Computed maximum atomic spin moments for a set of crystals of space group Cmcm

The maximum atomic spin moments given here for 9 crystals of space group Cmcm were obtained by calculation, with r2SCAN as the method and VASP 6.6.1 as the code. Before these calculations, the crystal structures had been relaxed with a different method, PBE+U. Unlike the other columns, the mean atomic mass comes from the formula of each crystal rather than from the calculations.

```
crystal     max. spin moment of an atom (μB)  mean atomic mass (u)
Rb3VPtO4                                 1.7                    63
TiTlCoF7                                 2.8                    44
CsZrMnF7                                 4.7                    41
Co2SbAsO6                                2.7                    41
Ga2InCo3O9                               2.8                    38
InFeF5                                   3.7                    38
NbFeO3F2                                 4.2                    34
VCoO3F2                                  3.1                    28
NiSO4                                    1.7                    26
```

The maximum atomic spin moment gives little indication of the mean atomic mass here, since the two do not follow each other in any clear way. The 5 crystals that contain fluorine have a mean maximum atomic spin moment of 3.7 μB, while the remaining crystals average 2.2 μB.